Maximum gap near the Fermi level and distance to the site's neighbours of point defects in crystals that contain silicon

The maximum gap near the Fermi level and distance to the site's neighbours of 9 point defects in crystals that contain silicon were calculated with r2SCANh in the unnamed code and are listed below.

| crystal | crystal structure | defect | max. gap near the Fermi level (eV) | mean distance to neighbours (Å) |
|---|---|---|---|---|
| SiO2 | I-42d | 6.25% Li | 4.619 | 1.827 |
| Si2N2O | Cmc2_1 | W-doped, cell of 60 atoms | 2.647 | 1.941 |
| SiC | zinc blende | O-doped, cell of 54 atoms | 1.973 | 2.005 |
| ZnAg2SiO4 | Pc | Cd-doped, cell of 32 atoms | 1.750 | 2.151 |
| ZnCu2SiSe4 | Pmn2_1 | 12.5% Cd | 1.635 | 2.632 |
| Si3N4 | P6_3/m | 16.7% Nb | 1.398 | 1.969 |
| Sr3SiO | Pnma | S-doped, cell of 40 atoms | 1.169 | 2.800 |
| BaSi2 | Pnma | 6.25% Cl | 0.781 | 3.154 |
| WSi2 | P6_222 | Ge-doped, cell of 27 atoms | 0.521 | 2.637 |

Maximum gap near the Fermi level and distance to the site's neighbours mostly run opposite: a larger maximum gap near the Fermi level usually means a smaller distance to the site's neighbours. Counterexample: Cd-doped ZnAg2SiO4 and Si3N4 with 16.7% Nb. Maximum gap near the Fermi level: 1.750 eV and 1.398 eV. Distance to the site's neighbours: 2.151 Å and 1.969 Å. So Cd-doped ZnAg2SiO4 has the larger maximum gap near the Fermi level and yet the larger distance to the site's neighbours. The maximum gap near the Fermi level is largest for SiO2 with 6.25% Li (4.619 eV) and smallest for Ge-doped WSi2 (0.521 eV).